A look at surface energy, ionisation energy, electron affinity and mean nearest-neighbour distance in films that contain indium

Collected below are 6 films that contain indium and their surface energy, ionisation energy, electron affinity and mean nearest-neighbour distance, each value the result of a PBEsol calculation in the unnamed plane-wave code.

```
crystal	crystal structure	film	surface energy (J/m²)	ionisation energy (eV)	electron affinity (eV)	mean nearest-neighbour distance (Å)
In4AsP3(11-20)	R3m	6.3 Å	0.69	5.14	4.64	2.5424
Li2InSbSe4(100)	I-4m2	8.4 Å	0.30	4.69	4.59	2.6650
AlInSbAs(11-20)	P3m1	17.3 Å	0.52	4.83	4.27	2.5455
Ga2In2AsN3(11-20)	R3m	3.5 Å	0.68	5.52	3.87	1.9682
Ga4InP5(11-20)	R3m	3.9 Å	0.64	5.57	3.79	2.3080
La2ScInO6(010)	P2_1/c	8.5 Å	1.19	5.66	2.99	2.1340
```

La2ScInO6(010) tops the list for ionisation energy with 5.66 eV, while Li2InSbSe4(100) comes last with 4.69 eV. As a rule, the mean nearest-neighbour distance falls as the ionisation energy rises in this table. Not every pair fits. With an ionisation energy of 5.57 eV, Ga4InP5(11-20) is ahead of Ga2In2AsN3(11-20) at 5.52 eV, but its mean nearest-neighbour distance of 2.3080 Å is larger than the 1.9682 Å of Ga2In2AsN3(11-20).